# Sheets that contain antimony and their calculated electron affinity, ionisation energy, band gap and mean nearest-neighbour distance

Calculations with PBEsol in VASP have given us the electron affinity, ionisation energy, band gap and mean nearest-neighbour distance of 9 sheets that contain antimony, which are set out in the table below.

```
crystal        electron affinity (eV)  ionisation energy (eV)  band gap (eV)  mean nearest-neighbour distance (Å)
Sb2As2Te5S                      4.275                     4.6           0.37                                2.798
ZnBiSbTe4                       4.436                     4.8           0.36                                2.936
Bi2Sb2Te5S                      4.463                     5.1           0.61                                2.964
BiSb3Te2Se2S2                   4.601                     5.2           0.58                                2.743
ScSb3Te3Se3                     4.514                     5.2           0.68                                2.795
AgSbBr4                         4.580                     5.9           1.30                                2.794
SbPO4                           2.298                     6.7           4.40                                1.621
BiSbBr6                         4.201                     6.7           2.53                                2.817
BiSbCl6                         4.324                     7.1           2.80                                2.669
```

The table suggests that a higher ionisation energy goes, more often than not, with a larger band gap. This tendency does not hold everywhere. ZnBiSbTe4 has a higher ionisation energy than Sb2As2Te5S (4.8 eV against 4.6 eV), yet its band gap of 0.36 eV is smaller than the 0.37 eV of Sb2As2Te5S. Taking the mean band gap separately, we obtain 0.52 eV for the 5 crystals that contain tellurium and 2.76 eV for all others. Among these crystals, SbPO4 has the largest band gap, at 4.40 eV, while ZnBiSbTe4 has the smallest, at 0.36 eV.